### On the volume per atom, minimum optical phonon frequency and Poisson's ratio of crystals of two elements

Using SevenNet with SevenNet-l3i5+D3(BJ), we computed volume per atom, minimum optical phonon frequency and Poisson's ratio for 12 crystals of two elements. The values follow.

```
crystal            volume per atom (Å³)  min. optical phonon at Γ (cm⁻¹)  Poisson's ratio
Sb2Te3 (Pnma)                     31.62                             15.5            0.338
PCl3 (P6_3)                       30.13                             31.8            0.317
Bi8Se9 (R-3m)                     28.90                             15.2            0.324
SnSe2 (CdI2 type)                 26.20                            112.8            0.283
CdS (wurtzite)                    25.28                             34.4            0.399
Se3Cl2 (P2_1/c)                   24.83                             24.5            0.308
GaAs (wurtzite)                   22.89                             58.9            0.314
S3Cl2 (P2_1/c)                    22.87                             41.5            0.274
CsN3 (P4/mmm)                     22.81                             75.1            0.346
MoS2 (P6_3/mmc)                   17.44                             24.5            0.306
WS2 (R3m)                         17.32                            242.9            0.281
NaN3 (R-3m)                       14.47                            145.7            0.396
```

Sorting by the Poisson's ratio gives no clear trend in the volume per atom.